## Overview of surface energy and mean nearest-neighbour distance in films with (001) faces

This table collects calculated surface energy and mean nearest-neighbour distance for 16 films with (001) faces, obtained with PET-OMat-S in UPET.

```
crystal          crystal structure    film  surface energy (J/m²)  mean nearest-neighbour distance (Å)
FeB(001)                      Pnma   7.9 Å                  2.841                               1.9211
Zr2AlN3(001)                I4/mmm   6.7 Å                  1.258                               2.0769
ZrTi2N3(001)                  Immm   9.3 Å                  2.755                               2.0991
MnSi(001)                    P2_13   8.9 Å                  2.066                               2.3369
FeCo4(001)                    C2/m  10.5 Å                  2.561                               2.4150
Ni2Cu3(001)                   C2/m   4.0 Å                  2.389                               2.4246
Fe(001)                        fcc   9.1 Å                  2.591                               2.4448
Ni(001)                        fcc   8.7 Å                  2.445                               2.4475
CoSb2(001)                  P2_1/c   8.8 Å                  0.733                               2.4775
TiPtSi(001)                   Pnma  14.8 Å                  2.079                               2.4856
Li2MnCoAs2(001)              P-4m2   6.2 Å                  0.287                               2.5031
Ta3SiGe5(001)                   C2  13.4 Å                  1.411                               2.6332
MgTe(001)                rock salt   9.0 Å                  0.266                               2.9141
SnSe(001)                rock salt   9.1 Å                  0.180                               2.9274
MgPb(001)                     C2/m  10.7 Å                  0.334                               3.1786
Ca2Bi(001)                  I4/mmm   8.5 Å                  0.406                               3.4341
```

In this table, the mean nearest-neighbour distance tends to fall as the surface energy rises. The tendency does not hold for Fe(001) and Zr2AlN3(001). With 2.591 J/m² against 1.258 J/m², Fe(001) leads in surface energy, while its mean nearest-neighbour distance of 2.4448 Å is larger than the 2.0769 Å of Zr2AlN3(001). Likewise, Ni(001) has a higher surface energy than MnSi(001), with 2.445 J/m² against 2.066 J/m², and yet the mean nearest-neighbour distance of Ni(001), at 2.4475 Å, is larger than the value of 2.3369 Å for MnSi(001). The 3 crystals that contain iron have a mean surface energy of 2.664 J/m², the others a mean of 1.278 J/m².